Calculated net spin moment per atom and density of crystals of space group P4/mmm

The net spin moment per atom and density of 9 crystals of space group P4/mmm appear in the table that follows. They come from calculations with PBE, carried out in VASP 6.6.1.

```
crystal,net moment per atom (μB),density (g/cm³)
FePd3,0.0,10.61
KNiF3,0.0,3.81
La3MnAl2O9,0.3,6.52
TaFePb2O6,0.4,9.46
EuBi2BrO4,0.8,8.08
GaFe2NiN,0.8,7.70
Mn6GePbC2,0.8,8.98
Co2Cu,1.2,7.32
Fe8Co7Pd,2.2,8.52
```

In this table there is no clear relation between the density and the net spin moment per atom.